All values in the following table come from GFN1-xTB calculations in tblite and give the outward shift of the neighbours, gap between filled and empty levels and maximum shift of a host atom of 10 point defects in crystals that contain arsenic.

| crystal | crystal structure | defect | mean outward shift of neighbours (Å) | gap between filled and empty levels (eV) | max. shift of a host atom (Å) |
|---|---|---|---|---|---|
| B5SbAs4 | R3m | B vacancy (site 3 of 5), cell of 29 atoms | -0.146 | 0.00 | 0.1 |
| B3AsP2 | I-4m2 | B vacancy (next to 2 As and 2 P), cell of 29 atoms | -0.182 | 0.00 | 0.2 |
| AlB3As2P2 | R3m | Al vacancy, cell of 31 atoms | -0.346 | 0.00 | 0.5 |
| B6AsP5 | Cm | As-on-P antisite (site 5 of 5), cell of 36 atoms | 0.043 | 1.89 | 0.0 |
| B12BiSb2As3P6 | Pm | B vacancy (site 4 of 9), cell of 23 atoms | -0.167 | 0.00 | 0.3 |
| GaB5As6 | Cm | Ga-on-B antisite (site 4 of 5), cell of 36 atoms | 0.230 | 0.73 | 0.3 |
| BAs | – | As-on-B antisite, sheet, cell of 32 atoms | 0.025 | 0.78 | 0.2 |
| B5AsP2N2 | Cm | P-on-B antisite (site 3 of 5), cell of 40 atoms | 0.199 | 1.61 | 0.4 |
| AlB5As6 | Pm | B vacancy (site 4 of 5), cell of 23 atoms | -0.143 | 0.00 | 0.2 |
| B2AsP | P-4m2 | As-on-B antisite, cell of 32 atoms | 0.350 | 0.15 | 0.6 |

The gap between filled and empty levels and the outward shift of the neighbours broadly move together here, with a larger gap between filled and empty levels typically paired with a larger outward shift of the neighbours. The As-on-P antisite in B6AsP5 and the As-on-B antisite in B2AsP break the pattern: the As-on-P antisite in B6AsP5 has the larger gap between filled and empty levels of the two (1.89 eV versus 0.15 eV), and still its outward shift of the neighbours (0.043 Å) is smaller than that of the As-on-B antisite in B2AsP (0.350 Å).